Calculated density and volume per atom of crystals of three elements

The following table gives density and volume per atom for 7 crystals of three elements. The values were obtained with PBE, as implemented in VASP. The column with the mean atomic mass follows from the formula alone.

| crystal | structure | density (g/cm³) | mean atomic mass (u) | volume per atom (Å³) |
|---|---|---|---|---|
| Tm2GeF2 | P-3m1 | 8.1 | 90 | 18.3 |
| MgZr2O3 | P4/mmm | 4.3 | 42 | 16.2 |
| TiMnS2 | P-4m2 | 3.4 | 42 | 20.4 |
| ZrTi3N4 | Pm-3m | 5.8 | 36 | 10.3 |
| LiMgCl2 | P-4m2 | 1.8 | 26 | 24.0 |
| Li2SiS3 | P6/mmm | 2.2 | 23 | 17.4 |
| Li4ZrO3 | P-43m | 3.1 | 21 | 11.2 |

- The mean atomic mass and the density tend to rise together: a higher mean atomic mass usually comes with a higher density.
- LiMgCl2 and Li4ZrO3 run against this tendency. The mean atomic mass is 26 u for LiMgCl2 and 21 u for Li4ZrO3, but the density of LiMgCl2, 1.8 g/cm³, is lower than that of Li4ZrO3, 3.1 g/cm³.
- Because its volume per atom of 24.0 Å³ exceeds the 11.2 Å³ of Li4ZrO3, LiMgCl2 has the lower density, although its atoms are heavier on average.
- The density ranges from 1.8 g/cm³ for LiMgCl2 to 8.1 g/cm³ for Tm2GeF2.
- Crystals that contain lithium, 3 in this table, reach a mean density of 2.4 g/cm³. The remaining crystals have a mean of 5.4 g/cm³.